In the table, 12 crystals of space group I-42m are listed together with their shear modulus, heat capacity at 300 K and longitudinal speed of sound, obtained from PBEsol calculations performed in VASP 6.6.1.

| crystal | shear modulus (GPa) | isobaric heat capacity at 300 K (J/(K·mol of atoms)) | longitudinal speed of sound (km/s) |
|---|---|---|---|
| Rb2HgSnTe4 | 8.2 | 25 | 2.190 |
| Rb3NbO8 | 14.6 | 21 | 3.596 |
| Rb3TaO8 | 14.7 | 21 | 3.309 |
| Rb3VO8 | 15.3 | 21 | 3.759 |
| CdCu2SiTe4 | 22.8 | 24 | 3.825 |
| In4SbAs3 | 24.6 | 24 | 3.883 |
| ZnCu2GeSe4 | 28.5 | 24 | 4.375 |
| AlIn3As4 | 29.5 | 23 | 4.361 |
| ZnCu2GeS4 | 35.9 | 23 | 5.457 |
| Ga3InP4 | 46.5 | 22 | 5.692 |
| Hf4SiGe3S4 | 94.0 | 23 | 5.439 |
| Hf4Si3GeS4 | 100.2 | 22 | 5.752 |

A broad positive relation between shear modulus and longitudinal speed of sound is observed: a higher shear modulus mostly goes with a higher longitudinal speed of sound. A counterexample is Rb3TaO8, whose shear modulus (14.7 GPa) is higher than that of Rb3NbO8 (14.6 GPa) but whose longitudinal speed of sound (3.309 km/s) is lower than the value for Rb3NbO8 (3.596 km/s).